Calculated band gaps for crystals that contain gallium

The band gaps of 8 crystals that contain gallium follow. They were calculated with GPAW, using PBEsol. A relaxation with PBE preceded these calculations. The mass column needs no calculation. The formula fixes it.

| crystal | band gap (eV) | mean atomic mass (u) |
|---|---|---|
| Mn2GaAg4Sn (R-3m) | 0.00 | 91.2 |
| TiGa5Co (P4/mmm) | 0.00 | 65.1 |
| LiHf2GaO6 (P4/mmm) | 0.00 | 53.0 |
| Al2GaP3 (Cm) | 1.51 | 36.1 |
| Ga2GeC (P6_3/mmc) | 0.00 | 56.0 |
| GaHO2 (Pnma) | 3.16 | 25.7 |
| Ga3InN4 (P3m1) | 0.39 | 47.5 |
| GaN (zinc blende) | 1.61 | 41.9 |

In most cases a higher mean atomic mass goes with a smaller band gap. This is a tendency, not a law. Not every pair fits. For GaN the mean atomic mass is 41.9 u and the band gap is 1.61 eV. For Al2GaP3 they are 36.1 u and 1.51 eV. The band gap of GaN is larger, although its mean atomic mass is higher.